**Crystals of two elements: basal-plane Drude plasma energy, c-axis product of resistivity and mean free path, formation energy and volume per atom**

The table below lists the basal-plane Drude plasma energy, c-axis product of resistivity and mean free path, formation energy and volume per atom of 9 crystals of two elements, all of which were calculated with PBE in VASP.

```
crystal  structure  basal-plane Drude plasma energy (eV)  c-axis product of resistivity and mean free path (×10⁻¹⁶ Ω m²)  formation energy (eV/atom)  volume per atom (Å³)
MoB2        P6/mmm                                  7.82                                                             4.7                      -0.292                   8.8
NiCu          R-3m                                  5.88                                                             9.2                       0.012                  11.3
TaC          P-62m                                  2.98                                                            11.7                      -0.149                  12.2
CoPd       WC type                                  6.29                                                             8.0                       0.094                  13.4
Zr2N        rutile                                  3.20                                                             8.7                      -1.265                  16.2
Ga3Pt2       P-3m1                                  5.40                                                            27.4                      -0.589                  17.0
In3Ni       P4/mmm                                  7.11                                                            11.1                       0.003                  21.5
ZrCd        P4/nmm                                  4.80                                                            16.4                      -0.120                  22.2
CdAu     NiAs type                                  6.85                                                            13.3                      -0.163                  23.1
```

There is a tendency in the table for a larger volume per atom to go together with a larger c-axis product of resistivity and mean free path, even if not every crystal fits it. One exception can be seen when comparing CoPd with NiCu. Although CoPd has the larger volume per atom (13.4 Å³ against 11.3 Å³), its c-axis product of resistivity and mean free path of 8.0 ×10⁻¹⁶ Ω m² is smaller than that of NiCu, which is 9.2 ×10⁻¹⁶ Ω m². At 27.4 ×10⁻¹⁶ Ω m², the c-axis product of resistivity and mean free path of Ga3Pt2 is the largest in the table, whereas MoB2 has the smallest c-axis product of resistivity and mean free path, with 4.7 ×10⁻¹⁶ Ω m².